For 15 films that contain arsenic, the table gives the surface energy and mean nearest-neighbour distance as calculated with PET-OMat-S in UPET 0.3.1.

```
crystal	crystal structure	film	surface energy (J/m²)	mean nearest-neighbour distance (Å)
Nb2AsP(010)	Cm	5.1 Å	2.334	2.50
TaAs2(100)	C2/m	16.2 Å	1.234	2.63
RuAs2(010)	Pnnm	9.3 Å	1.204	2.43
CaAs(10-10)	P-62m	4.5 Å	0.774	2.70
NiAs2(100)	Pnnm	11.8 Å	1.199	2.32
CaFe2As2(100)	I4/mmm	5.9 Å	1.181	2.46
Ga3Sb2As(100)	I-4m2	10.6 Å	0.447	2.59
GaAlAs2(100)	Pmn2_1	6.1 Å	0.596	2.46
In4As2PN(010)	Cm	10.3 Å	0.434	2.39
AlGa4As5(100)	Imm2	8.1 Å	0.580	2.47
SrAg2As2(100)	P4/nmm	11.0 Å	0.572	2.74
TaAs(11-20)	WC type	10.1 Å	1.746	2.61
Ga3AsP2(010)	Cm	17.5 Å	0.621	2.39
CsRb4Ca2As3(100)	I4/mmm	8.2 Å	0.240	3.31
MgSiAs2(11-20)	P3m1	10.1 Å	0.247	2.39
```

We find no clear link between mean nearest-neighbour distance and surface energy in these data.